For 9 sheets that contain sulfur I ran rev-vdW-DF2 calculations in Quantum ESPRESSO 7.5 to get the effective hole mass, layer spacing and ionisation energy. The values are in the table.

```
crystal        form  hole mass (mₑ)  layer spacing (Å)  ionisation energy (eV)
PtSnS4     2 layers             0.5               5.59                    6.20
GeS        2 layers             1.4               5.26                    5.12
MoS2       2 layers             1.1               6.19                    5.72
GeSnS3     2 layers             0.7               7.05                    5.72
ZrSn2S6    2 layers             0.4               5.90                    6.75
WS2        2 layers             1.0               6.23                    5.57
PtSnSe2S2  3 layers             0.8               5.65                    5.89
Sc2Ge2S5   2 layers             0.7              15.16                    6.22
PtSn2S6    2 layers             0.5               5.69                    6.45
```

Of all rows, GeS shows the largest effective hole mass, at 1.4 mₑ. The smallest effective hole mass belongs to ZrSn2S6, at 0.4 mₑ. Where the effective hole mass is larger, the ionisation energy is usually lower. The rule is not strict. One exception is PtSnSe2S2: its effective hole mass is larger than that of GeSnS3 (0.8 mₑ against 0.7 mₑ), yet its ionisation energy is higher (5.89 eV against 5.72 eV).